### Densities of states near the Fermi level of crystals that contain aluminium

The densities of states near the Fermi level given here for 12 crystals that contain aluminium were calculated, with WC as the method and SIESTA as the code. The relaxation of the structures was carried out with r2SCAN, before the calculations reported here. The mean atomic mass is not a result of the calculations. It follows directly from the formula.

```
crystal    structure  mean atomic mass (u)  DOS within 0.2 eV of the Fermi level (states/eV per atom)
V2AlC            R3m                 35.22                                                      0.535
TiTaAl6         C2/m                 48.84                                                      0.318
Nb2AlC           R3m                 56.20                                                      0.390
Al5Ag3        P4/mmm                 57.31                                                      0.336
Ta2AlCN2          Pm                 71.48                                                      0.346
AlGaBi2          R3m                128.67                                                      0.048
Al4Co2Pt          Cm                 60.12                                                      0.600
Ti3VAl2N2       P3m1                 34.57                                                      0.541
AlB3As2P2        R3m                 33.90                                                      0.134
Ta2AlC           R3m                100.22                                                      0.332
TiAl2W5        P-4m2                127.63                                                      0.483
Y6Al2C         Fm-3m                 66.60                                                      0.672
```

The density of states near the Fermi level does not follow the mean atomic mass in any clear way in this set.